## Summary of volume per atom, density of states near the Fermi level, Fermi velocity and density in crystals that contain boron

The table lists the volume per atom, density of states near the Fermi level, Fermi velocity and density of 9 crystals that contain boron, calculated with PBE in GPAW 26.7.0.

| crystal | volume per atom (Å³) | DOS within 0.2 eV of the Fermi level (states/eV per atom) | mean Fermi velocity (×10⁵ m/s) | density (g/cm³) |
|---|---|---|---|---|
| TaWB2 (R-3m) | 11.621 | 0.4 | 5.075 | 13.803 |
| B2SbN (P-4m2) | 12.040 | 0.4 | 6.365 | 5.427 |
| TiTaB2 (R-3m) | 11.889 | 0.4 | 6.512 | 8.745 |
| V2BC (P4/mmm) | 9.414 | 0.5 | 3.675 | 5.500 |
| BSbP2 (P-4m2) | 18.258 | 0.3 | 7.690 | 4.423 |
| NiB (CsCl type) | 7.975 | 0.5 | 5.813 | 7.236 |
| MoB (WC type) | 11.412 | 0.9 | 4.008 | 7.767 |
| BAs (rock salt) | 12.285 | 0.4 | 12.391 | 5.794 |
| B2SbN (P3m1) | 12.111 | 0.2 | 4.094 | 5.395 |

As the density of states near the Fermi level rises, the volume per atom mostly drops, though not in every case. Despite a density of states near the Fermi level of 0.9 states/eV per atom, higher than the 0.5 states/eV per atom of NiB, MoB has a volume per atom of 11.412 Å³, which is larger than the 7.975 Å³ of NiB. Of all entries, BSbP2 has the largest volume per atom, at 18.258 Å³, and NiB the smallest, at 7.975 Å³.